We calculated the lattice parameter a, density and minimum optical phonon frequency of 8 crystals of the Cu3Au type that contain iron with SevenNet-l3i5, using SevenNet 0.13.0, and the results are collected in the table. The mean atomic mass is not a calculated result. It follows directly from the formula.

| crystal | a (Å) | density (g/cm³) | min. optical phonon at Γ (cm⁻¹) | mean atomic mass (u) |
|---|---|---|---|---|
| Fe3Si | 3.546 | 7.3 | 180 | 49 |
| FeCo3 | 3.548 | 8.6 | 138 | 58 |
| Fe3Ge | 3.658 | 8.1 | 122 | 60 |
| Fe3Sb | 3.792 | 8.8 | 61 | 72 |
| FePd3 | 3.898 | 10.5 | 117 | 94 |
| GaFe3 | 3.654 | 8.1 | 161 | 59 |
| FePt3 | 3.897 | 18.0 | 118 | 160 |
| AlFe3 | 3.647 | 6.7 | 189 | 49 |

There is an inverse tendency here: a higher mean atomic mass usually comes with a lower minimum optical phonon frequency. One exception is FePt3 compared with Fe3Sb. Although the mean atomic mass of FePt3 is higher, at 160 u against 72 u, its minimum optical phonon frequency of 118 cm⁻¹ is higher than the 61 cm⁻¹ of Fe3Sb.